## Crystals of space group P4/mmm that contain oxygen compared by minimum optical phonon frequency, maximum zone-centre phonon frequency without LO shift and mean nearest-neighbour distance

This entry covers 9 crystals of space group P4/mmm that contain oxygen. Their minimum optical phonon frequency, maximum zone-centre phonon frequency without LO shift and mean nearest-neighbour distance were calculated with SevenNet-0, using SevenNet. Mean atomic masses are taken from the formulas.

\begin{tabular}{lrrrr}
\hline
crystal & min. optical phonon at Γ (cm⁻¹) & mean atomic mass (u) & max. phonon at Γ, no LO shift (cm⁻¹) & mean nearest-neighbour distance (Å) \\
\hline
Na6IBrO2 & 66.2 & 38 & 365.18 & 2.517 \\
BaCaCd2O4 & -143.7 & 58 & 513.56 & 2.333 \\
Sr2SnPbO6 & -85.4 & 60 & 684.20 & 2.246 \\
Ca2NbBiO6 & -228.1 & 48 & 731.82 & 2.212 \\
Sr2HgPdO4 & -94.5 & 68 & 645.48 & 2.173 \\
La2PdSiO6 & -246.5 & 51 & 919.33 & 2.028 \\
La2PtSiO6 & -256.7 & 60 & 920.79 & 2.023 \\
Mg2TiCrO6 & -241.2 & 24 & 697.16 & 2.015 \\
La2NiSiO6 & -195.4 & 46 & 828.13 & 1.998 \\
\hline
\end{tabular}

- The minimum optical phonon frequency tends to fall as the maximum zone-centre phonon frequency without LO shift rises. Some crystals do not follow this.
- Sr2SnPbO6 and BaCaCd2O4 do not fit the tendency. The maximum zone-centre phonon frequency without LO shift is 684.20 cm⁻¹ for Sr2SnPbO6 and 513.56 cm⁻¹ for BaCaCd2O4. The minimum optical phonon frequency is -85.4 cm⁻¹ for Sr2SnPbO6 and -143.7 cm⁻¹ for BaCaCd2O4, so the minimum optical phonon frequency of Sr2SnPbO6 is higher.
- La2NiSiO6 and Mg2TiCrO6 form a further exception. La2NiSiO6 has the higher maximum zone-centre phonon frequency without LO shift, 828.13 cm⁻¹ against 697.16 cm⁻¹, yet its minimum optical phonon frequency is higher, -195.4 cm⁻¹ against -241.2 cm⁻¹.

A negative phonon frequency in this table is to be read as an imaginary one. Where it occurs, this form of the structure is not stable.